This table holds calculated surface energy, density of states near the Fermi level and mean nearest-neighbour distance for 12 films with (100) faces that contain germanium. The method was PBEsol, run in GPAW 26.7.0.

```
crystal,crystal structure,film,surface energy (J/m²),DOS within 0.2 eV of the Fermi level (states/eV per atom),mean nearest-neighbour distance (Å)
Zr2TaGe2(100),P4/mbm,10.4 Å,2.55,0.8,2.6626
ZrGe(100),Pnma,14.0 Å,2.29,0.5,2.6583
NbReGe4(100),C2/m,4.1 Å,1.49,1.0,2.6435
TiTaSi2Ge2(100),C2,6.4 Å,1.96,0.5,2.5669
ZrTiSiGe(100),P2_1/m,9.7 Å,2.13,0.9,2.5628
LaCu2Ge2(100),I4/mmm,6.3 Å,1.49,0.6,2.5550
Ti2SiGe(100),Pmn2_1,3.7 Å,1.93,0.9,2.5263
TiGe2(100),Fddd,5.0 Å,1.65,0.7,2.5124
TiVSi2Ge2(100),C2,6.3 Å,1.85,0.7,2.5093
AuRuGe2(100),Pmn2_1,5.5 Å,1.40,0.6,2.4482
Si4GeC(100),Imm2,7.2 Å,1.13,0.3,2.1383
Si2GeC(100),P-4m2,5.2 Å,1.22,0.4,2.0656
```

Of all the crystals here, Zr2TaGe2(100) has the highest surface energy: 2.55 J/m². At the other end sits Si4GeC(100), with 1.13 J/m². Compare the mean nearest-neighbour distance with the surface energy. In most cases the crystal whose mean nearest-neighbour distance is larger also has the higher surface energy. NbReGe4(100) and Ti2SiGe(100) break the pattern. With 2.6435 Å against 2.5263 Å, NbReGe4(100) has the larger mean nearest-neighbour distance. Its surface energy of 1.49 J/m² is lower than the 1.93 J/m² of Ti2SiGe(100).